Calculated maximum atomic spin moment and maximum gap near the Fermi level of point defects in crystals that contain oxygen

Each of the 9 point defects in crystals that contain oxygen in the table was calculated with PBE using SIESTA, and the columns give their maximum atomic spin moment and maximum gap near the Fermi level. The atomic positions and cell shapes had already been relaxed with LDA before the present calculations.

| crystal | crystal structure | defect | max. spin moment of an atom (μB) | max. gap near the Fermi level (eV) |
|---|---|---|---|---|
| Hf2SiSnO8 | I-4m2 | Bi-doped, cell of 48 atoms | 0.18 | 2.1 |
| Na2SO4 | Fddd | 25% V | 0.21 | 4.0 |
| MgZnSn2O6 | R3 | Zn-on-Sn antisite (site 2 of 2), cell of 40 atoms | 0.22 | 2.0 |
| Al2O3 | R-3 | Sn-doped, cell of 40 atoms | 0.31 | 4.0 |
| Mg3Zn5O8 | Amm2 | Mg vacancy (site 2 of 2), cell of 31 atoms | 0.40 | 1.7 |
| ZrO2 | P4_2/nmc | N-doped, cell of 24 atoms | 0.52 | 2.7 |
| NbBO4 | I4_1/amd | W-doped, cell of 36 atoms | 0.55 | 2.4 |
| LaYTa2O8 | P2 | W-doped, cell of 24 atoms | 0.63 | 3.0 |
| Li2TaNbO6 | R3 | Nb vacancy, cell of 39 atoms | 0.92 | 2.1 |

No clear trend links the maximum atomic spin moment to the maximum gap near the Fermi level among the entries listed. Of the crystals listed, the Nb vacancy in Li2TaNbO6 has the largest maximum atomic spin moment, 0.92 μB, and Bi-doped Hf2SiSnO8 the smallest, 0.18 μB.